### Table of volume per atom, density and minimum direct gap for crystals of four elements

Calculated volume per atom, density and minimum direct gap of 11 crystals of four elements. Method HSE12s, program unnamed. The mean atomic mass is not a calculated result. It follows from the formula.

| crystal | structure | volume per atom (Å³) | density (g/cm³) | mean atomic mass (u) | minimum direct gap (eV) |
|---|---|---|---|---|---|
| AlGaAu2O4 | R-3m | 11.428 | 10.074 | 69.3 | 2.73 |
| CdAu2SiTe4 | I-42m | 30.842 | 7.032 | 130.6 | 0.44 |
| AlGaAg2O4 | R-3m | 11.378 | 6.867 | 47.1 | 4.24 |
| Ga4CN2O | I-42m | 11.626 | 5.979 | 41.9 | 3.10 |
| AlGaCu2O4 | R-3m | 10.334 | 5.781 | 36.0 | 4.26 |
| Mg2HfGeSe6 | R3 | 23.299 | 5.513 | 77.4 | 0.85 |
| Mg2GeSnSe6 | R3 | 23.238 | 5.101 | 71.4 | 0.98 |
| Mg2SiGeSe6 | R3 | 21.563 | 4.799 | 62.3 | 1.31 |
| Mg2TiGeSe6 | R3 | 22.318 | 4.784 | 64.3 | 0.66 |
| Cu2ZnSnS4 | I-4 | 20.323 | 4.488 | 54.9 | 1.74 |
| Al4CN2O | I-42m | 10.636 | 3.199 | 20.5 | 3.67 |

AlGaCu2O4 tops the table in minimum direct gap with 4.26 eV, and CdAu2SiTe4 comes last with 0.44 eV. Mostly, a crystal with a larger volume per atom has a smaller minimum direct gap. AlGaAg2O4 and Al4CN2O go against this. AlGaAg2O4 has the larger volume per atom (11.378 Å³ against 10.636 Å³) but a larger minimum direct gap (4.24 eV against 3.67 eV). AlGaCu2O4 4.26 eV, AlGaAg2O4 4.24 eV, AlGaAu2O4 2.73 eV: only one element changes, down a group, and minimum direct gap decreases each time.